## Computed values for crystals that contain strontium: band gaps

Calculated with G0W0@PBE in ABINIT 10.8.3, the band gaps of 14 crystals that contain strontium are set out below. The geometries were taken from an earlier relaxation with PBEsol. Mean atomic masses are taken from the formulae and do not come from the calculations.

```
crystal                    band gap (eV)  mean atomic mass (u)
Sr3SbAs (Pm-3m)                      0.6                  91.9
SrCl2 (fluorite)                     7.7                  52.8
SrCl2 (Pnnm)                         8.0                  52.8
SrZrO3 (cubic perovskite)            4.9                  45.4
SrO (rock salt)                      5.1                  51.8
SrTiO3 (P4mm)                        3.4                  36.7
SrH2 (fluorite)                      2.8                  29.9
SrPbF4 (P4/mmm)                      6.6                  61.8
SrTiO3 (Amm2)                        3.4                  36.7
LiSrH3 (cubic perovskite)            3.5                  19.5
CsSrCl3 (Cm)                         7.6                  65.4
BaSr2O3 (P-3m1)                      4.2                  60.1
RbSr2AsBr2 (P-6m2)                   1.2                  82.6
BaSrO2 (P4/mmm)                      3.6                  64.2
```

There is no evident connection here between mean atomic mass and band gap. A nearly identical mean atomic mass need not mean a similar band gap, as CsSrCl3 (65.4 u, 7.6 eV) and BaSrO2 (64.2 u, 3.6 eV) show.